Crystals that contain bromine: band gap and formation energy

This brief covers 6 crystals that contain bromine. Their band gap and formation energy were calculated with PBEsol, run in Quantum ESPRESSO. Mean atomic masses are given for reference and follow from the formulae. These results say nothing about whether every crystal listed can be made, and some of them exist only on paper.

| crystal | structure | mean atomic mass (u) | band gap (eV) | formation energy (eV/atom) |
|---|---|---|---|---|
| Ni2BrN | P3m1 | 53 | 0.00 | 0.171 |
| Ni2PBr | P-6m2 | 57 | 0.00 | −0.244 |
| In2PBr | Pmn2_1 | 85 | 0.83 | −0.260 |
| Bi4BrNO4 | C2/m | 99 | 0.48 | −0.761 |
| BaSrLi2Br6 | P4/mmm | 72 | 3.19 | −1.950 |
| Ti2BrNF2 | Pmmm | 38 | 0.00 | −2.262 |

Of the entries, 3 contain nitrogen. Their mean band gap is 0.16 eV, compared with 1.34 eV for the others. As a tendency, a higher mean atomic mass goes with a larger band gap. Compare Bi4BrNO4 with BaSrLi2Br6: the mean atomic mass is 99 u against 72 u, so higher for Bi4BrNO4, while the band gap of Bi4BrNO4 is smaller, 0.48 eV against 3.19 eV.